Here we collect 6 films with (010) faces that contain ruthenium. For each, the density of states near the Fermi level and surface energy were calculated with r2SCAN, using VASP.

| crystal | crystal structure | film | DOS within 0.2 eV of the Fermi level (states/eV per atom) | surface energy (J/m²) |
|---|---|---|---|---|
| TiAl5Ru6(010) | Cmmm | 6.3 Å | 0.8 | 2.410 |
| Zr3Ru2MoSi3(010) | Amm2 | 17.7 Å | 0.5 | 2.629 |
| PtRu5(010) | Pmmn | 19.3 Å | 1.0 | 3.142 |
| IrRuO4(010) | Cmmm | 12.6 Å | 0.5 | 1.569 |
| TiRuO4(010) | Cmmm | 13.2 Å | 0.3 | 0.702 |
| RuWO4(010) | Cmmm | 10.3 Å | 0.4 | 1.126 |

Among these crystals, PtRu5(010) has the highest surface energy, at 3.142 J/m², and TiRuO4(010) the lowest surface energy, at 0.702 J/m². Crystals with a higher surface energy mostly have a higher density of states near the Fermi level as well, although this is a tendency rather than a strict rule.

Not every pair follows this. Although Zr3Ru2MoSi3(010) has a higher surface energy than TiAl5Ru6(010) (2.629 J/m² against 2.410 J/m²), its density of states near the Fermi level is lower (0.5 states/eV per atom against 0.8 states/eV per atom). If we separate out the 3 crystals that contain oxygen, their surface energy averages 1.132 J/m². For the rest, the average is 2.727 J/m².